Using UPET, the density and mean nearest-neighbour distance of 12 crystals of three elements were calculated with PET-OMAD-S+D3(BJ). The results are set out in the table below. The column for mean atomic mass is included for comparison. It is fixed by the formula rather than obtained from the calculations.

```
crystal          density (g/cm³)  mean atomic mass (u)  mean nearest-neighbour distance (Å)
Mg2SeS (Ima2)               2.82                 39.91                                 2.45
AlB3P4 (P-4m2)              2.90                 22.91                                 2.01
Sc2AlN3 (Immm)              4.39                 26.49                                 2.11
Sc5Al2N7 (R-3m)             4.43                 26.91                                 2.15
Al3In2As5 (R3m)             4.70                 68.52                                 2.48
Ga3InAs4 (P3m1)             5.55                 77.96                                 2.45
Cd2TeS (P3m1)               5.66                 96.12                                 2.59
Ga2AsN (P-4m2)              5.92                 57.09                                 2.11
BaZn2As2 (Pnma)             6.44                 83.59                                 2.61
Hf2SiN4 (I-42d)             8.79                 63.01                                 1.83
WSeS (C2/m)                 9.18                 98.29                                 2.43
W2Se3S (P3m1)               9.67                106.11                                 2.47
```

- No crystal in the table exceeds W2Se3S in density, which reaches 9.67 g/cm³ there, and none falls below Mg2SeS, at 2.82 g/cm³.
- There is a tendency for density and mean atomic mass to go together: a higher density generally comes with a higher mean atomic mass.
- Compare Hf2SiN4 with Cd2TeS. The density of Hf2SiN4 is 8.79 g/cm³, that of Cd2TeS 5.66 g/cm³, and yet the mean atomic mass of Hf2SiN4 (63.01 u) is lower than that of Cd2TeS (96.12 u).
- The heavier atoms of Cd2TeS would by themselves make it denser than Hf2SiN4. They occupy more space, however, at 28.22 Å³ per atom against 11.90 Å³, and this is what makes Cd2TeS the less dense crystal, because density is the mean atomic mass divided by the volume per atom.
- Among the crystals listed, 4 contain aluminium. Their density averages 4.10 g/cm³, compared with 6.75 g/cm³ for the others.